Listed below are the volume per atom and density of 15 crystals that contain nitrogen, each computed at the PBEsol level with Quantum ESPRESSO 7.5.

| crystal | structure | volume per atom (Å³) | density (g/cm³) |
|---|---|---|---|
| Be3NF3 | Pm-3m | 6.9 | 3.354 |
| Sc5Al3N8 | R-3m | 10.1 | 4.298 |
| Y2Sc2GaN5 | I4/mmm | 12.3 | 5.500 |
| Ga5B2N7 | R3m | 9.8 | 5.657 |
| AlIn2N3 | Cmc2_1 | 13.6 | 6.093 |
| La2AsN | P4/mmm | 23.8 | 6.386 |
| LaScInN3 | Imm2 | 14.5 | 6.512 |
| VMoN2 | P4/mmm | 9.3 | 7.839 |
| ZrNb2N3 | P2/m | 10.9 | 8.107 |
| Zr2HfTiN4 | C2/m | 11.1 | 8.687 |
| CrMo5N6 | C2/m | 9.5 | 8.993 |
| Ta2Nb2VMoN6 | P-6 | 10.7 | 10.023 |
| WMo2N | P6_3/mmc | 12.9 | 12.505 |
| Hf2CN | C2/m | 11.8 | 13.439 |
| VW7N8 | P3m1 | 9.8 | 15.348 |

- The density was highest for VW7N8 (15.348 g/cm³) and lowest for Be3NF3 (3.354 g/cm³).
- No clear relation between the volume per atom and the density was found in this table.
- The density was obtained as the mean atomic mass divided by the volume per atom. With the mass in u and the volume in Å³, the quotient was multiplied by 1.6605 to give g/cm³.